Electron affinity and minimum direct gap computed for a set of films with (11-20) faces

For 6 films with (11-20) faces, the electron affinity and minimum direct gap were calculated with PBE using GPAW, and the results are given below.

<table>
<tr><th>crystal</th><th>crystal structure</th><th>film</th><th>electron affinity (eV)</th><th>minimum direct gap (eV)</th></tr>
<tr><td>KNaCl2(11-20)</td><td>R-3m</td><td>6.4 Å</td><td>1.71</td><td>4.100</td></tr>
<tr><td>PbAs2O6(11-20)</td><td>P-31m</td><td>5.0 Å</td><td>3.55</td><td>3.445</td></tr>
<tr><td>ScAlN2(11-20)</td><td>R-3m</td><td>9.2 Å</td><td>2.80</td><td>1.377</td></tr>
<tr><td>Al2Ga2BiSbP2(11-20)</td><td>–</td><td>8 Å, Bi at the surface</td><td>3.53</td><td>1.104</td></tr>
<tr><td>AlInSbP(11-20)</td><td>R3m</td><td>8.5 Å</td><td>4.00</td><td>1.018</td></tr>
<tr><td>Al2InSb2As(11-20)</td><td>P3m1</td><td>6.6 Å</td><td>4.68</td><td>0.361</td></tr>
</table>

- Of all entries, the minimum direct gap of KNaCl2(11-20) was largest (4.100 eV), and that of Al2InSb2As(11-20) was smallest (0.361 eV).
- Crystals with a larger minimum direct gap mostly had a smaller electron affinity.
- PbAs2O6(11-20) was an exception when compared with ScAlN2(11-20). Its minimum direct gap was larger, 3.445 eV against 1.377 eV, and yet its electron affinity was larger, 3.55 eV against 2.80 eV.
- Of the entries, 3 contain antimony. Their mean minimum direct gap was 0.828 eV, compared with 2.974 eV for the others.